### Change in volume per atom and distance to the site's neighbours of point defects in crystals that contain aluminium

The change in volume per atom and distance to the site's neighbours of 8 point defects in crystals that contain aluminium were calculated with PBE in the unnamed plane-wave code and are gathered in the table that follows.

| crystal | crystal structure | defect | change in volume (%) | mean distance to neighbours (Å) |
|---|---|---|---|---|
| Ba2TaAlO6 | P4/mmm | Zn-doped, cell of 40 atoms | 2.37 | 2.1961 |
| ZrHfAl4C5 | R3m | N-doped, cell of 33 atoms | -0.41 | 2.2833 |
| Al3FeCo4 | Im-3m | Cr-doped, cell of 32 atoms | 0.04 | 2.4761 |
| Al3AsP2 | P3m1 | Sb-doped, cell of 48 atoms | 1.56 | 2.5923 |
| AlTlAsP | R3m | Sn-doped, cell of 32 atoms | 0.51 | 2.6017 |
| TaAlRu2 | P4/mmm | Sn-doped, cell of 32 atoms | 1.32 | 2.7122 |
| AlIn5As2P4 | Cm | Pb-doped, cell of 36 atoms | 1.50 | 2.7462 |
| TaAl5 | P6_322 | 3.33% Hg | 1.49 | 2.9290 |

The change in volume per atom and the distance to the site's neighbours show no clear relation in this table.